Band gap, Poisson's ratio and Young's modulus of crystals of three elements

We now look at 10 crystals of three elements. Their band gap, Poisson's ratio and Young's modulus, as given below, come from LDA calculations carried out in CP2K 2026.2. The mean atomic mass is not a calculated result. It follows directly from the chemical formula.

| crystal | structure | mean atomic mass (u) | band gap (eV) | Poisson's ratio | Young's modulus (GPa) |
|---|---|---|---|---|---|
| InGeTe3 | P-31m | 114.05 | 0.2 | 0.2674 | 40.4 |
| Hg5Se2S3 | R3m | 125.71 | 0.0 | 0.3851 | 42.2 |
| BiSbTe3 | R3m | 142.71 | 0.0 | 0.2454 | 64.2 |
| Ca2AlSb | Amm2 | 57.22 | 0.0 | 0.2428 | 69.0 |
| Pb2SeS | P4/nmm | 131.36 | 0.0 | 0.2665 | 84.6 |
| Al3Sb2P | Imm2 | 59.24 | 0.8 | 0.2615 | 93.1 |
| Ga3Sb2P | Imm2 | 80.61 | 0.2 | 0.2436 | 99.6 |
| ZrCoAs | half-Heusler | 75.03 | 1.2 | 0.2764 | 238.2 |
| B2SbAs | P-4m2 | 54.58 | 0.9 | 0.1570 | 253.4 |
| Ti2CN | P4/mmm | 30.44 | 0.0 | 0.2074 | 543.1 |

There is a general tendency for the Young's modulus to be lower in crystals whose mean atomic mass is higher. An exception appears with Ga3Sb2P and Ca2AlSb. The Young's modulus of Ga3Sb2P is higher (99.6 GPa, against 69.0 GPa for Ca2AlSb), even though Ga3Sb2P has the higher mean atomic mass (80.61 u, against 57.22 u). Ti2CN has the highest Young's modulus of the table, 543.1 GPa. At the other end is InGeTe3, with 40.4 GPa.

As a rule, band gaps from LDA come out smaller than those found by measurement.